Longitudinal speed of sound, linear thermal expansion coefficient at 300 K and transverse speed of sound for crystals of two elements

We calculated the longitudinal speed of sound, linear thermal expansion coefficient at 300 K and transverse speed of sound of 11 crystals of two elements at the PET-OMAD-S level with UPET. The values are listed in the table below.

```
crystal	structure	longitudinal speed of sound (km/s)	linear thermal expansion at 300 K (×10⁻⁶/K)	transverse speed of sound (km/s)
InF3	R-3c	3.1	33	2.086
SrAl2	cubic Laves	5.3	20	3.235
CuPd3	Cu3Au type	4.6	12	2.049
AlNi	Pmmn	6.3	12	3.218
GaAs	NiAs type	3.8	12	1.347
TiS	NiAs type	7.7	12	4.768
AuPt	P4/mmm	3.6	11	1.290
Al2Ru	I4/mmm	7.0	9	4.164
RuTe2	Pa-3	4.8	7	2.780
NbB	Cmcm	7.7	6	4.662
Os7Re	P-6m2	5.5	5	3.156
```

As a rule, though not in every case, the transverse speed of sound is higher for crystals whose longitudinal speed of sound is higher. GaAs and InF3 provide a counterexample. The longitudinal speed of sound of GaAs is higher (3.8 km/s against 3.1 km/s), but the transverse speed of sound of GaAs is lower (1.347 km/s against 2.086 km/s). TiS shows the highest transverse speed of sound of all entries, 4.768 km/s. At the other end of the range lies AuPt, with 1.290 km/s.